Listed below are 6 films with (001) faces together with their band gap, density of states near the Fermi level and surface energy, each obtained from an AM05 calculation in SIESTA.

| crystal | crystal structure | film | band gap (eV) | DOS within 0.2 eV of the Fermi level (states/eV per atom) | surface energy (J/m²) |
|---|---|---|---|---|---|
| Fe(001) | bcc | 11.2 Å | 0.00 | 1.27 | 3.266 |
| Hf3C2N(001) | I4/mmm | 13.7 Å | 0.00 | 0.16 | 2.045 |
| NiSi(001) | P2_13 | 11.3 Å | 0.00 | 0.36 | 1.250 |
| CaBi2(001) | Cmcm | 11.3 Å | 0.00 | 0.64 | 0.620 |
| BaPb(001) | Cmcm | 9.6 Å | 0.00 | 0.94 | 0.569 |
| PdBiSb(001) | P-1 | 12.6 Å | 0.00 | 0.50 | 0.427 |

The highest surface energy in the table belongs to Fe(001) (3.266 J/m²). The lowest surface energy belongs to PdBiSb(001) (0.427 J/m²). There is no evident trend linking the surface energy to the density of states near the Fermi level across these entries.